This table holds calculated volume per atom and Fermi velocity for 9 crystals that contain nickel. The method is RPBE, and the program is GPAW. The mean atomic mass is not a calculated result. It follows from the formula.

| crystal | volume per atom (Å³) | mean atomic mass (u) | mean Fermi velocity (×10⁵ m/s) |
|---|---|---|---|
| NiSi (Pmmn) | 11.962 | 43.39 | 5.60 |
| AlGaNi2 (P4/mmm) | 12.595 | 53.52 | 6.73 |
| VNiPt (Imm2) | 13.437 | 101.57 | 3.38 |
| NiPdSi2 (P4mm) | 13.448 | 55.32 | 6.04 |
| NiPtSi2 (P4mm) | 13.633 | 77.49 | 5.53 |
| Al2Ni (Immm) | 13.833 | 37.55 | 7.75 |
| NiPtMo (Imm2) | 14.175 | 116.57 | 3.96 |
| Ni2SeS (P-6m2) | 14.852 | 57.10 | 3.58 |
| NbNiPt (Imm2) | 14.931 | 115.56 | 4.23 |

The mean atomic mass is mostly lower where the Fermi velocity is higher. Against this tendency, the Fermi velocity of NiPtMo exceeds that of VNiPt (3.96 ×10⁵ m/s against 3.38 ×10⁵ m/s), while its mean atomic mass is higher: 116.57 u against 101.57 u. Mean Fermi velocity: 4.28 ×10⁵ m/s for the 4 crystals that contain platinum, 5.94 ×10⁵ m/s for the rest. The Fermi velocity of NiSi (5.60 ×10⁵ m/s) is close to that of NiPtSi2 (5.53 ×10⁵ m/s). Their mean atomic masses, 43.39 u and 77.49 u, are not. The highest Fermi velocity belongs to Al2Ni (7.75 ×10⁵ m/s), the lowest to VNiPt (3.38 ×10⁵ m/s).